Below are calculated values for 9 crystals that contain platinum. The table gives the mean nearest-neighbour distance and formation energy, computed with PET-OMat-S in UPET. The formula alone gives the mean atomic mass. No calculation was needed for it.

| crystal | structure | mean atomic mass (u) | mean nearest-neighbour distance (Å) | formation energy (eV/atom) |
|---|---|---|---|---|
| Ta4PtSnC4 | P3m1 | 108.56 | 2.15 | 0.0540 |
| Fe3Co3Pt2 | Pmmm | 91.81 | 2.58 | −0.1055 |
| FePt2 | P-3m1 | 148.67 | 2.64 | −0.1782 |
| Pt2SeS | P4_2 | 125.30 | 2.39 | −0.3153 |
| PdPtS2 | I4_122 | 91.41 | 2.34 | −0.4186 |
| Al3Pt | P6_3/mmc | 69.01 | 2.55 | −0.5250 |
| Al2Pt | CdI2 type | 83.01 | 2.61 | −0.5568 |
| Ni4Pt3IrSi8 | Pm | 77.31 | 2.35 | −0.5674 |
| Al6Pt3Ir | P3m1 | 93.94 | 2.53 | −0.9533 |

The data give no clear trend between the mean nearest-neighbour distance and the mean atomic mass.